### Formation energy and band gap of crystals that contain chlorine

Each row of the table belongs to one of 15 crystals that contain chlorine and shows its formation energy and band gap, as the unnamed code calculates them with r2SCAN+rVV10.

| crystal | formation energy (eV/atom) | band gap (eV) |
|---|---|---|
| Sc2Bi2AsCl (P3m1) | -0.731 | 0.0 |
| CaMg3Cl8 (C2/m) | -2.347 | 6.0 |
| Ti2BrN2Cl (Pmm2) | -1.815 | 0.9 |
| Li6MnCl8 (Fm-3m) | -2.039 | 3.4 |
| Rb3Mo2Cl9 (P6_3/mmc) | -1.770 | 1.4 |
| TiGaCl6 (R3) | -1.674 | 0.5 |
| Sr2SiN2Cl2 (C2/m) | -1.658 | 3.1 |
| Ca3MgCl8 (C2/m) | -2.625 | 5.5 |
| Y2Bi2NCl (P3m1) | -0.903 | 0.0 |
| CaClF (P6_3/mmc) | -3.515 | 6.2 |
| Rb3Cr2Cl9 (P6_3/mmc) | -1.968 | 2.4 |
| TiCoCl6 (R3) | -1.581 | 1.2 |
| H5C9SClO (P-1) | -0.149 | 1.4 |
| Ag2ReCl6 (R-3) | -0.825 | 1.3 |
| Rb3W2Cl9 (P6_3/mmc) | -1.642 | 1.3 |

The formation energy and the band gap tend to move in opposite directions: a higher formation energy usually comes with a smaller band gap. Compare H5C9SClO with TiGaCl6: the formation energy is -0.149 eV/atom for H5C9SClO and -1.674 eV/atom for TiGaCl6, while the band gap is 1.4 eV and 0.5 eV. So the crystal with the higher formation energy here has the larger band gap. The series Rb3Cr2Cl9 -1.968 eV/atom, Rb3Mo2Cl9 -1.770 eV/atom, Rb3W2Cl9 -1.642 eV/atom replaces one element by heavier members of its group, and the formation energy rises at every step.